**Results on mean nearest-neighbour distance, lattice parameter c and density of states near the Fermi level for crystals of the NiAs type that contain sulfur**

Calculations with PBE in VASP 6.6.1 have now been completed for 10 crystals of the NiAs type that contain sulfur, and the table presents the resulting mean nearest-neighbour distance, lattice parameter c and density of states near the Fermi level.

```
crystal,mean nearest-neighbour distance (Å),c (Å),DOS within 0.2 eV of the Fermi level (states/eV per atom)
ErS,2.8181,6.7791,2.79
FeS,2.3074,5.0953,1.05
VS,2.3866,6.1198,0.79
NaS,2.8384,8.1914,0.76
CuS,2.4690,5.3383,0.76
NiS,2.3768,5.1893,0.67
LuS,2.7226,6.8490,0.61
PdS,2.5452,5.7570,0.52
ZrS,2.6430,7.0793,0.42
GeS,2.7488,6.7128,0.12
```

The mean nearest-neighbour distance ranges from 2.3074 Å for FeS to 2.8384 Å for NaS. On the whole, lattice parameter c and mean nearest-neighbour distance move in the same direction across the table, although individual crystals depart from this. ZrS and ErS form an exception: the larger lattice parameter c belongs to ZrS (7.0793 Å, compared with 6.7791 Å), whereas its mean nearest-neighbour distance (2.6430 Å) is smaller than that of ErS (2.8181 Å).